For 15 point defects in crystals that contain titanium, we calculated the change in volume per atom and distance to the site's neighbours with PET-OMat-S, using UPET. The results are collected in the table below.

| crystal | crystal structure | defect | change in volume (%) | mean distance to neighbours (Å) |
|---|---|---|---|---|
| HfTiV2O8 | Immm | 12.5% N | 2.59 | 2.06 |
| Ti4AlSi3 | I4/mmm | 16.7% As | 1.45 | 2.78 |
| TiSn3S8 | R-3m | As-doped, cell of 24 atoms | 1.73 | 2.76 |
| ZrTiN | Cmmm | O-doped, cell of 24 atoms | -0.08 | 2.17 |
| Ti5Al2C3 | R-3m | 25% Pb | 2.71 | 3.08 |
| Ti3TaSi4 | Pmmm | 12.5% As | 1.79 | 2.83 |
| Ti2MnFe | P4/mmm | Au-doped, +1.5% biaxial strain in the (001) plane, cell of 32 atoms | 0.80 | 2.70 |
| HfTiN2 | Pmmn | Ge-doped, cell of 32 atoms | 1.68 | 2.26 |
| HfTiH4 | R-3m | 14.3% Zr | 0.46 | 2.04 |
| TiCoMo | Ima2 | Zn-doped, cell of 24 atoms | 1.18 | 2.58 |
| TiCo3 | Cu3Au type | Mn-doped, cell of 32 atoms | -1.10 | 2.46 |
| TiTa2Nb3N6 | P3m1 | 16.7% Cl | 18.95 | 2.69 |
| HfTiCN | P4/mmm | Mn-doped, cell of 32 atoms | -0.37 | 2.25 |
| TiRuO4 | Cmmm | In-doped, cell of 24 atoms | 3.24 | 2.16 |
| TiAl3 | I4/mmm | Hg-doped, cell of 36 atoms | 1.16 | 2.87 |

Among these crystals, Ti5Al2C3 with 25% Pb has the largest distance to the site's neighbours, 3.08 Å, and HfTiH4 with 14.3% Zr the smallest, 2.04 Å. The change in volume per atom does not follow the distance to the site's neighbours in any evident way here.